The table below lists the work function and density of states near the Fermi level of 18 films that contain tin, calculated with LDA in GPAW 26.7.0. All calculations started from structures that had been relaxed with PBE.

```
crystal            crystal structure                    film  work function (eV)  DOS within 0.2 eV of the Fermi level (states/eV per atom)
Si3GeSn2C4(11-20)               P3m1                   5.2 Å               4.826                                                       0.28
Li5Sn2(0001)                    R-3m                  19.8 Å               3.501                                                       0.37
SnGeSiC(11-20)                  P3m1                   5.6 Å               5.123                                                       0.39
SnSb(100)                          –  9 Å, Sn at the surface               4.481                                                       0.44
PdSn(010)                          –  8 Å, Pd at the surface               4.644                                                       0.45
InAuSn(110)                     C2/m                  10.7 Å               4.445                                                       0.47
PtSn4(001)                      Ccce                  13.1 Å               4.415                                                       0.49
AlGaSn(001)                        –  9 Å, Sn at the surface               4.182                                                       0.51
Cu3AuSn4(010)                   C2/m                   6.4 Å               4.468                                                       0.52
Ge2SnSb3(100)                      –  9 Å, Ge at the surface               4.544                                                       0.53
AuPdSn2(11-20)                 P-3m1                   8.4 Å               4.770                                                       0.53
Na2LiSn(10-10)              P6_3/mmc                  13.0 Å               3.151                                                       0.55
CdSnSb2(11-20)                   R3m                   7.1 Å               4.835                                                       0.56
GeSn(11-20)                NiAs type                   8.2 Å               4.505                                                       0.59
In4Sn(010)                      C2/m                   7.1 Å               4.227                                                       0.60
CuSnP2(110)                    I-42d                   3.9 Å               5.426                                                       0.62
Ca2ZnSn(010)                    Amm2                   8.7 Å               3.258                                                       0.69
Ti3Sn(111)                Cu3Au type                   9.6 Å               4.552                                                       1.47
```

The work function was largest for CuSnP2(110) (5.426 eV) and smallest for Na2LiSn(10-10) (3.151 eV). Across the table, the work function gave no clear indication of the density of states near the Fermi level. Although their work functions were close, 4.468 eV for Cu3AuSn4(010) and 4.552 eV for Ti3Sn(111), the density of states near the Fermi level differed clearly: 0.52 states/eV per atom against 1.47 states/eV per atom.